### Crystals that contain antimony, with calculated minimum direct gap and mean nearest-neighbour distance

Calculations with PBE in ABINIT 10.8.3 gave the minimum direct gap and mean nearest-neighbour distance shown here. The table contains 15 crystals that contain antimony.

```
crystal         structure  minimum direct gap (eV)  mean nearest-neighbour distance (Å)
B6Sb                 R-3m                      2.3                                 1.82
NaSbF6              Fm-3m                      4.9                                 1.97
Pb2SbPO6            Fm-3m                      2.2                                 2.02
Ba2SbPO6            Fm-3m                      2.5                                 2.05
Sr2AlSbO6           Fm-3m                      1.9                                 2.11
LiSbO2               R-3m                      1.2                                 2.34
Al3GaSbAs2P          Amm2                      0.7                                 2.46
Al4SbAs2P           P-42m                      0.6                                 2.47
Al3Sb2P              P3m1                      0.3                                 2.54
AlGaSbAs             P3m1                      0.2                                 2.55
AlSb             wurtzite                      0.9                                 2.69
GaAlSb2               R3m                      0.2                                 2.69
LuNiSb       half-Heusler                      1.1                                 2.72
InAlSb2             P-4m2                      0.3                                 2.75
ScPdSb       half-Heusler                      1.1                                 2.76
```

Among the crystals, 8 contain aluminium. Their mean minimum direct gap is 0.6 eV, against 2.2 eV for the rest. The mean nearest-neighbour distance and the minimum direct gap tend to move in opposite directions. Where the mean nearest-neighbour distance is larger, the minimum direct gap is mostly smaller. ScPdSb and Al3Sb2P go against this tendency. ScPdSb has the larger mean nearest-neighbour distance of the two (2.76 Å against 2.54 Å). Yet its minimum direct gap is larger (1.1 eV against 0.3 eV). The comparison of LuNiSb with Al4SbAs2P gives another counterexample. For mean nearest-neighbour distance, the values are 2.72 Å for LuNiSb and 2.47 Å for Al4SbAs2P, so the mean nearest-neighbour distance of LuNiSb is larger. For minimum direct gap, the values are 1.1 eV for LuNiSb and 0.6 eV for Al4SbAs2P, so the minimum direct gap of LuNiSb is larger.

Some crystals in this list exist only on paper. The calculations do not show whether they can be made.